Table of maximum gap near the Fermi level and change in volume per atom for point defects in crystals that contain phosphorus

The table below lists the maximum gap near the Fermi level and change in volume per atom of 16 point defects in crystals that contain phosphorus, all calculated with PBE in VASP.

```
crystal     crystal structure                                                               defect  max. gap near the Fermi level (eV)  change in volume (%)
In5AsP4                 I-4m2                                                               20% Cd                               0.224                −0.381
GaInAsP                   R3m                                                             14.3% Zn                               0.230                −1.996
Ga2AsP                    R3m                                           Pb-doped, cell of 28 atoms                               0.335                 3.636
Na3P                 P6_3/mmc                                           Sb-doped, cell of 24 atoms                               0.371                 4.399
Ga3InP4                   R3m                                           Se-doped, cell of 32 atoms                               0.649                 1.999
Al2In3P5                  R3m                                           Ge-doped, cell of 30 atoms                               0.655                 0.863
AlGa3As2P2                 Pm                    16.7% Si, +1.6% biaxial strain in the (001) plane                               0.804                −1.044
BP                      I-4m2  Si-doped, +1.6% biaxial strain in the (001) plane, cell of 32 atoms                               0.816                −0.013
Al3Ga3AsP5               Pmm2                                           Si-doped, cell of 24 atoms                               0.890                 0.980
GaAlP2                     Cm                                           Ge-doped, cell of 24 atoms                               0.925                 0.587
Ga8AsP7                 F-43m                                                             7.14% Si                               1.135                 0.513
Al2Ga2AsP3               Amm2                                                             12.5% Cd                               1.159                 1.319
GaP               zinc blende                                                             6.25% Ge                               1.307                 0.872
Al2GaIn2P5                 Cm                                           Mg-doped, cell of 30 atoms                               1.581                −0.513
Li3PSe4                 I-42m                                           Zn-doped, cell of 32 atoms                               1.655                 0.182
AlP                  wurtzite                                                              5.56% S                               1.968                −0.208
```

The change in volume per atom does not follow the maximum gap near the Fermi level in any evident way here. In this set, AlP with 5.56% S stands at the top in maximum gap near the Fermi level, with 1.968 eV, and In5AsP4 with 20% Cd at the bottom, with 0.224 eV.